Indium-doped crystals that contain oxygen: calculated change in volume per atom and distance to the site's neighbours

Below are change in volume per atom and distance to the site's neighbours of 10 indium-doped crystals that contain oxygen. They come from PBEsol calculations run in VASP 6.6.1.

```json
[
  {"crystal": "ZnO", "crystal structure": "P4_2/mnm", "defect": "In-doped, cell of 32 atoms", "change in volume (%)": 2.52, "mean distance to neighbours (Å)": 2.0903},
  {"crystal": "CaMgO2", "crystal structure": "R-3m", "defect": "In-doped, cell of 28 atoms", "change in volume (%)": 0.96, "mean distance to neighbours (Å)": 2.3788},
  {"crystal": "CdO", "crystal structure": "zinc blende", "defect": "In-doped, cell of 32 atoms", "change in volume (%)": -0.03, "mean distance to neighbours (Å)": 2.0866},
  {"crystal": "ZnNi2O4", "crystal structure": "I4_1/a", "defect": "In-doped, cell of 28 atoms", "change in volume (%)": 2.91, "mean distance to neighbours (Å)": 2.0519},
  {"crystal": "SrCaTi2O6", "crystal structure": "I-42m", "defect": "In-doped, cell of 40 atoms", "change in volume (%)": 2.60, "mean distance to neighbours (Å)": 2.0988},
  {"crystal": "Zr2HfTiO8", "crystal structure": "I-4", "defect": "In-doped, cell of 48 atoms", "change in volume (%)": 1.01, "mean distance to neighbours (Å)": 2.0535},
  {"crystal": "SnO2", "crystal structure": "P4_2/mnm", "defect": "In-doped, cell of 24 atoms", "change in volume (%)": 1.56, "mean distance to neighbours (Å)": 2.1421},
  {"crystal": "MgZnGeSnO6", "crystal structure": "R3", "defect": "In-doped, cell of 40 atoms", "change in volume (%)": 3.04, "mean distance to neighbours (Å)": 2.1830},
  {"crystal": "Mg2SnO4", "crystal structure": "spinel", "defect": "In-doped, cell of 28 atoms", "change in volume (%)": 0.90, "mean distance to neighbours (Å)": 2.0497},
  {"crystal": "HfSnO4", "crystal structure": "Pmn2_1", "defect": "In-doped, cell of 24 atoms", "change in volume (%)": 1.43, "mean distance to neighbours (Å)": 2.1572}
]
```

Of all entries, In-doped CaMgO2 has the largest distance to the site's neighbours (2.3788 Å). In-doped Mg2SnO4 has the smallest (2.0497 Å). Between the distance to the site's neighbours and the change in volume per atom, this table shows no clear connection. With a distance to the site's neighbours of 2.0903 Å, In-doped ZnO nearly matches In-doped CdO at 2.0866 Å. The change in volume per atom is 2.52 % for In-doped ZnO but -0.03 % for In-doped CdO. Averaged over the 3 crystals that contain magnesium, the distance to the site's neighbours is 2.2038 Å. The remaining crystals give 2.0972 Å.